# Elastic constants C12 calculated for crystals that contain potassium

Using the unnamed code with r2SCAN, we computed the elastic constants C12 of 9 crystals that contain potassium. The results are listed in the table. No calculation was needed for the mean atomic mass, as it was obtained from the formula of each crystal.

```
crystal,structure,mean atomic mass (u),C12 (GPa)
K2TaSbO6,Fm-3m,48,78.85
Rb2KTa2NbO9,P3m1,54,92.50
K2TaBiO6,Fm-3m,56,59.54
KLaHfO4,P4/nmm,60,35.02
K4I3Cl,Im-3m,72,4.31
KI,rock salt,83,3.40
K2ZnCdSb2,P-6m2,83,28.69
KSnSb,P6_3mc,93,15.32
KLaHf2Se6,P4/mmm,101,30.29
```

Rb2KTa2NbO9 had the highest elastic constant C12 of all the crystals, 92.50 GPa, whereas the elastic constant C12 of KI was the lowest, 3.40 GPa. Crystals with a higher elastic constant C12 tended to have a lower mean atomic mass. This did not hold for KLaHf2Se6 and K4I3Cl. The elastic constant C12 of KLaHf2Se6 was higher, 30.29 GPa against 4.31 GPa, yet its mean atomic mass was higher, 101 u against 72 u. Averaged over the 3 crystals that contain tantalum, the elastic constant C12 was 76.96 GPa. For the other crystals it was 19.50 GPa.